We ran PET-OMAD-S calculations in UPET 0.3.1 for 7 crystals that contain silicon. The table gives the resulting transverse speed of sound and Poisson's ratio for each of them.

```
crystal	structure	transverse speed of sound (km/s)	Poisson's ratio
WMoSi2Ge2	P4mm	3.95	0.1954
Si5Ge3	P-43m	3.64	0.2523
HfV3Si8	Amm2	3.90	0.2591
Si3GeSn2	Imm2	2.67	0.2853
LaNi2Si2	I4/mmm	2.98	0.2887
Si4GePb2C5	Cm	2.36	0.2946
TaNbSi2	R-3m	2.50	0.3541
```

Among these crystals, WMoSi2Ge2 has the highest transverse speed of sound, at 3.95 km/s, while Si4GePb2C5 has the lowest transverse speed of sound, at 2.36 km/s. There is a general tendency for a higher Poisson's ratio to come with a lower transverse speed of sound, with some exceptions. An exception to this trend shows up with HfV3Si8 and Si5Ge3. Although HfV3Si8 has the higher Poisson's ratio of the two (0.2591 against 0.2523), its transverse speed of sound is higher, at 3.90 km/s against 3.64 km/s.